Calculated maximum gap near the Fermi level and defect formation energy of point defects in crystals that contain silicon

For 9 point defects in crystals that contain silicon, the maximum gap near the Fermi level and defect formation energy were calculated with PBEsol, using VASP, and are summarised in the table.

| crystal | crystal structure | defect | max. gap near the Fermi level (eV) | defect formation energy (eV) |
|---|---|---|---|---|
| Si3SnO8 | C2 | O vacancy (site 3 of 4), cell of 23 atoms | 3.80 | 3.58 |
| Si2SnN4 | Cc | Li interstitial, cell of 29 atoms | 1.47 | 1.29 |
| Mg2HfSiO6 | R3 | O vacancy (1-fold site), cell of 39 atoms | 2.51 | 6.55 |
| SiGeO4 | P2_1/c | O vacancy (next to 2 Ge and 1 Si), cell of 35 atoms | 2.77 | 5.05 |
| Si5Ge7N16 | P1 | N vacancy (site 10 of 16), cell of 27 atoms | 1.26 | 3.66 |
| SiGe5 | I-4m2 | Ge-on-Si antisite, cell of 30 atoms | 0.27 | -0.01 |
| MgSiAs2 | I-42d | Li interstitial, cell of 33 atoms | 0.97 | 0.25 |
| Mg2SiSnN4 | I-4 | Si-on-Sn antisite, cell of 32 atoms | 2.25 | -2.89 |
| Hf2SiGeO8 | I-4m2 | Hf vacancy (site 2 of 2), cell of 47 atoms | 4.47 | 18.76 |

At the ends of the range of the maximum gap near the Fermi level stand the Hf vacancy in Hf2SiGeO8 (4.47 eV) and the Ge-on-Si antisite in SiGe5 (0.27 eV). A general tendency is seen: as the maximum gap near the Fermi level becomes larger, the defect formation energy mostly becomes higher too.

The tendency does not hold for the O vacancy in Si3SnO8 compared with the O vacancy in Mg2HfSiO6. With maximum gap near the Fermi level values of 3.80 eV and 2.51 eV, their defect formation energies are 3.58 eV and 6.55 eV, so the defect formation energy of the O vacancy in Si3SnO8 is lower. If the table is divided, the 4 crystals that contain oxygen give a mean maximum gap near the Fermi level of 3.39 eV, and the others give 1.24 eV.

The energies listed are for neutral defects, with the pure elements as the source and sink of atoms.